### The effective hole mass, band gap and effective electron mass of crystals of space group Cm from calculations

In this section we compare 9 crystals of space group Cm. With r2SCAN in GPAW 26.7.0, we calculate their effective hole mass, band gap and effective electron mass, which the table lists. We first relax all structures with PBEsol and then carry out the calculations on them.

```
crystal       hole mass (mₑ)  band gap (eV)  electron mass (mₑ)
AlGaIn2B2As6             0.1          0.446                0.31
In4AsP3                  0.1          0.801                0.06
Ga3In3As2P4              0.2          0.802                0.08
Na2HgSiTeSe3             0.9          0.959                0.18
Sc5AlN6                  0.4          1.095                0.46
MgCd3Se2S2               0.4          1.548                0.16
AlGa4InN6                0.6          2.072                0.19
NaLuC4                   3.5          2.525                0.82
GaAl3N4                  0.7          4.182                0.28
```

Crystals with a larger band gap tend to have a larger effective hole mass as well. The trend breaks for MgCd3Se2S2 and Na2HgSiTeSe3. Although the band gap of MgCd3Se2S2 is larger (1.548 eV, compared with 0.959 eV for Na2HgSiTeSe3), the effective hole mass of MgCd3Se2S2 is smaller (0.4 mₑ, compared with 0.9 mₑ). For the effective hole mass, we find a mean of 0.1 mₑ among the 3 crystals that contain arsenic and a mean of 1.1 mₑ among the others.

Some of these crystals exist only on paper, and calculations like these do not reveal whether all of them can be made.